Below are calculated density and maximum atomic spin moment for 7 crystals that contain aluminium. Method: PBEsol, program: VASP.

| crystal | structure | density (g/cm³) | max. spin moment of an atom (μB) |
|---|---|---|---|
| Mn2AlAu | Pmmm | 9.85 | 2.9 |
| Al2Ni9Ge | P-3m1 | 8.30 | 0.2 |
| Li2PrAl2 | P4/nmm | 3.39 | 2.0 |
| Mn4Al5Co | P4/mmm | 5.52 | 2.2 |
| CrAl2FeCo4 | R-3m | 7.39 | 2.7 |
| TaMn2Al | Heusler | 10.13 | 1.1 |
| AlCoCuRh | F-43m | 8.68 | 0.9 |

Maximum atomic spin moment and density don't follow each other in any obvious way here. The highest density belongs to TaMn2Al (10.13 g/cm³), the lowest to Li2PrAl2 (3.39 g/cm³).